Table of band gap and formation energy for crystals that contain zinc

The table below lists the band gap and formation energy I have calculated so far for 10 crystals that contain zinc, using PBE in GPAW. The mean atomic mass column is taken from the formulas and not from any of the runs.

```
crystal             mean atomic mass (u)  band gap (eV)  formation energy (eV/atom)
Zn2WGeO6 (R3)                         48          1.990                       −1.57
CaZnPt3O8 (R3m)                       63          1.410                       −1.05
Zn3Cd5Se8 (Cm)                        87          0.595                       −0.65
ZnCd2TeS2 (Imm2)                      80          0.475                       −0.58
ZnSn2Te2Se (P3m1)                    106          0.192                       −0.28
Zn3Hg3Pb2S8 (P3m1)                    92          0.158                       −0.41
ZnBe4Cu (F-43m)                       27          0.000                       −0.07
Zn3TeSe2 (P-3m1)                      80          0.000                       −0.32
ZnCdSn2PbS5 (I4mm)                    78          0.000                       −0.44
ZnNiBi2 (P-3m1)                      136          0.000                       −0.02
```

On the whole, a smaller band gap is mostly found in the crystals whose formation energy is higher. I note an exception in ZnSn2Te2Se compared with ZnCdSn2PbS5: its formation energy is higher (−0.28 eV/atom versus −0.44 eV/atom), while its band gap is larger (0.192 eV versus 0.000 eV).

Band gaps calculated with PBE are usually smaller than measured ones.